Results for point defects in crystals that contain cobalt: distance to the site's neighbours, density of states near the Fermi level and maximum atomic spin moment

The table lists distance to the site's neighbours, density of states near the Fermi level and maximum atomic spin moment for 8 point defects in crystals that contain cobalt, calculated with PBEsol in VASP.

```
crystal,crystal structure,defect,mean distance to neighbours (Å),DOS within 0.4 eV of the Fermi level (states/eV per atom),max. spin moment of an atom (μB)
Al3CoPtRu,P4mm,"Au-doped, cell of 24 atoms",2.79,0.4,0.617
BaCoO3,P6_3/mmc,16.7% Sr,2.83,0.4,0.774
InCo3BiS2,R-3m,"Sn-doped, cell of 28 atoms",2.69,0.6,0.229
FeCoB,Ima2,25% C,2.10,0.9,1.899
Co2CuAg,P-6m2,25% Au,2.70,0.9,1.731
Co2NiPt,P3m1,25% Fe,2.58,1.0,2.683
CoNiPt,P3m1,11.1% Cu,2.59,1.2,1.807
CoNiPd,P3m1,11.1% Ag,2.64,1.2,1.834
```

Of all entries, Co2NiPt with 25% Fe has the largest maximum atomic spin moment at 2.683 μB, while Sn-doped InCo3BiS2 has the smallest at 0.229 μB. Crystals with a larger maximum atomic spin moment mostly have a smaller distance to the site's neighbours. Not every pair follows this. For BaCoO3 with 16.7% Sr the maximum atomic spin moment is 0.774 μB, for Sn-doped InCo3BiS2 it is 0.229 μB, yet the distance to the site's neighbours of BaCoO3 with 16.7% Sr, at 2.83 Å, is larger than the 2.69 Å of Sn-doped InCo3BiS2. The 3 crystals that contain nickel have a mean maximum atomic spin moment of 2.108 μB. The others average 1.050 μB.